Table of maximum atomic spin moments for crystals that contain oxygen

Calculations with PBEsol in FLEUR were carried out for 10 crystals that contain oxygen, and the resulting maximum atomic spin moments are tabulated below. All structures had been relaxed with PBE before the values were calculated. Mean atomic masses are taken from the chemical formula and are not results of the calculations.

| crystal | structure | max. spin moment of an atom (μB) | mean atomic mass (u) |
|---|---|---|---|
| SrCu3Ru4O12 | Im-3 | 0.00 | 44 |
| Ti2NbSnO8 | Imm2 | 0.00 | 36 |
| TiTaO4 | Pmn2_1 | 0.35 | 49 |
| TiVO4 | Pmn2_1 | 0.89 | 27 |
| Li8VO6 | R-3 | 0.89 | 13 |
| VO2 | rutile | 0.91 | 28 |
| Ti2NbVO8 | C2/m | 1.38 | 31 |
| MgCrO3 | cubic perovskite | 1.62 | 25 |
| GdScO3 | P3m1 | 6.89 | 50 |
| Gd2O3 | P-3m1 | 6.90 | 72 |

For these crystals, the mean atomic mass shows no clear dependence on the maximum atomic spin moment. No statement on whether these crystals can be made is implied by the calculations. Some of them have not been made and exist only on paper.